Using SIESTA with PBE, I obtained distance to the site's neighbours and density of states near the Fermi level for 10 point defects in crystals that contain tungsten. These are listed in the table.

| crystal | crystal structure | defect | mean distance to neighbours (Å) | DOS within 0.4 eV of the Fermi level (states/eV per atom) |
|---|---|---|---|---|
| W3Mo | I4/mmm | 25% Nb, +1% biaxial strain in the (001) plane | 2.769 | 0.47 |
| W | bcc | 12.5% Mo | 2.757 | 0.51 |
| WSi2 | I4/mmm | 5.56% Sn, +2% biaxial strain in the (001) plane | 2.727 | 0.15 |
| WMoTe4 | – | 4.17% As, sheet | 2.599 | 0.29 |
| TaWS4 | – | 12.5% Cl, sheet | 2.529 | 0.26 |
| Ti4WC5 | R-3m | 20% P | 2.519 | 0.38 |
| WSiC2 | P3m1 | 25% P | 2.252 | 0.45 |
| RuWO4 | Cmmm | 6.25% P | 2.222 | 0.41 |
| Ti3WO8 | Cmmm | Ta-doped, cell of 24 atoms | 2.009 | 0.51 |
| ReWO6 | P4/mmm | Ta-doped, cell of 32 atoms | 1.962 | 0.14 |

Within this set, the density of states near the Fermi level does not follow the distance to the site's neighbours in any recognizable manner. A pair with similar distance to the site's neighbours but distinct density of states near the Fermi level is W with 12.5% Mo (2.757 Å, 0.51 states/eV per atom) and WSi2 with 5.56% Sn (2.727 Å, 0.15 states/eV per atom).